# Calculated surface energy, mean nearest-neighbour distance and work function of films with (100) faces

We calculated the surface energy, mean nearest-neighbour distance and work function of 13 films with (100) faces with PBEsol, using the unnamed code, and list them in the following table.

```
crystal,crystal structure,film,surface energy (J/m²),mean nearest-neighbour distance (Å),work function (eV)
Ba2Cu3O5(100),Cmmm,4.0 Å,0.78,1.9990,4.1
Sr2AlO4(100),I4/mmm,9.4 Å,1.05,2.0666,4.9
LaScSb(100),I4/mmm,9.0 Å,1.09,3.0852,3.3
AlAg8(100),I4/mmm,12.8 Å,1.18,2.7871,4.3
Mg3RuC4(100),Immm,3.4 Å,1.24,1.7636,2.9
Sc2AlSi2(100),P4/mbm,19.6 Å,1.65,2.5382,3.6
CoGe(100),C2/m,5.7 Å,2.03,2.3344,4.5
CoRh(100),C2/m,16.6 Å,2.38,2.5008,5.2
Hf3Ge2(100),P4/mbm,10.6 Å,2.39,2.6804,3.9
Nb7Ru(100),I4/mmm,11.4 Å,2.51,2.7243,4.5
VReSi4(100),C2/m,19.1 Å,2.69,2.5127,4.5
V8N(100),P4_2/mnm,4.3 Å,3.01,2.1399,4.6
TaW(100),Cmmm,14.4 Å,3.76,2.7157,4.1
```

- TaW(100) has the highest surface energy (3.76 J/m²) and Ba2Cu3O5(100) the lowest surface energy (0.78 J/m²).
- Knowing the surface energy of a crystal here says little about its work function.
- For CoRh(100) and Hf3Ge2(100), the surface energy is almost the same, 2.38 J/m² and 2.39 J/m², whereas the work function is clearly different, 5.2 eV and 3.9 eV.
- For the 3 crystals that contain aluminium, the mean surface energy comes to 1.29 J/m². The other crystals average 2.19 J/m².